The table holds calculated band gaps of 9 crystals of space group P6_3/mmc. Method: GLLB-SC. Program: GPAW 26.7.0. The crystal structures were relaxed beforehand with rev-vdW-DF2, a different method. No calculation is needed for the mean atomic mass. The formula gives it.

| crystal | band gap (eV) | mean atomic mass (u) |
|---|---|---|
| WTe2 | 1.150 | 146 |
| WSe2 | 1.516 | 114 |
| WS2 | 1.531 | 83 |
| WO2 | 1.706 | 72 |
| MoS2 | 1.402 | 53 |
| GeC | 1.527 | 42 |
| AlN | 4.067 | 20 |
| SiC | 2.079 | 20 |
| BN | 6.346 | 12 |

- Where the mean atomic mass is higher, the band gap is mostly smaller.
- Compare WS2 and MoS2. For WS2, the mean atomic mass is 83 u, for MoS2 it is 53 u. So the mean atomic mass of WS2 is higher. But the band gap of WS2, 1.531 eV, is larger than that of MoS2, 1.402 eV.
- WO2 and GeC likewise do not follow the tendency. For WO2, the mean atomic mass is 72 u. For GeC, it is 42 u. The band gap is 1.706 eV for WO2 and 1.527 eV for GeC. So WO2 has the higher mean atomic mass, but its band gap is larger.
- Split the table by whether the crystals contain tungsten. The 4 that do have a mean band gap of 1.476 eV. The others have a mean of 3.084 eV.
- The series WO2 1.706 eV, WS2 1.531 eV, WSe2 1.516 eV, WTe2 1.150 eV replaces one element by the next one down its group. The band gap decreases at each step.